# Calculated surface energy and mean nearest-neighbour distance for films that contain boron

Each of the 10 films that contain boron in the table has its surface energy and mean nearest-neighbour distance listed, as calculated with PET-OMAD-S in UPET 0.3.1.

```
crystal          crystal structure    film  surface energy (J/m²)  mean nearest-neighbour distance (Å)
B6AsP2N3(10-10)               P31m   8.7 Å                    0.0                                 1.64
In2BAs3(100)                  Imm2   3.9 Å                    0.4                                 2.22
GaBP2(11-20)                  P3m1   5.2 Å                    0.8                                 2.02
LaB6(111)                    Pm-3m   7.2 Å                    1.6                                 1.83
OsB2(100)                     Pmmn   5.8 Å                    2.7                                 1.86
RhB(10-10)               NiAs type  11.6 Å                    2.7                                 2.06
Ta2Nb2BC(10-10)              P-3m1  10.8 Å                    3.1                                 2.18
ScB2(11-20)                 P6/mmm   4.7 Å                    3.1                                 1.95
YB12(001)                    Fm-3m   7.5 Å                    3.4                                 1.75
V3B2(100)                   P4/mbm  11.4 Å                    4.0                                 2.03
```

In2BAs3(100) tops the table in mean nearest-neighbour distance with 2.22 Å, while B6AsP2N3(10-10) comes last with 1.64 Å. In this table, the surface energy and the mean nearest-neighbour distance are not related in any clear way.